### Worked example: surface energy and electron affinity of films with (100) faces that contain nitrogen

For this exercise, 7 films with (100) faces that contain nitrogen were calculated with PBEsol in VASP, and the table gives their surface energy and electron affinity.

| crystal | crystal structure | film | surface energy (J/m²) | electron affinity (eV) |
|---|---|---|---|---|
| GaNO4(100) | I-4 | 9.1 Å | -0.5 | 4.623 |
| Al2GaInN4(100) | I-4 | 6.8 Å | 2.6 | 4.618 |
| AlIn2N3(100) | Cmc2_1 | 15.3 Å | 1.6 | 4.444 |
| NaNO2(100) | Imm2 | 5.3 Å | 0.2 | 3.123 |
| Sc5AlN6(100) | C2/m | 6.6 Å | 1.2 | 2.947 |
| YSc2InN4(100) | I-4m2 | 9.2 Å | 1.0 | 2.762 |
| YScInN3(100) | C2/m | 9.8 Å | 2.3 | 2.506 |

Comparing the electron affinity and the surface energy column, we find no clear trend between them. Compare GaNO4(100) with Al2GaInN4(100). Their electron affinities are almost equal, 4.623 eV and 4.618 eV, while their surface energies differ clearly: -0.5 J/m² against 2.6 J/m². Looking down the surface energy column, the largest value belongs to Al2GaInN4(100) (2.6 J/m²) and the smallest to GaNO4(100) (-0.5 J/m²). A mean surface energy of 1.9 J/m² is found for the 4 crystals that contain indium, and one of 0.3 J/m² for the rest.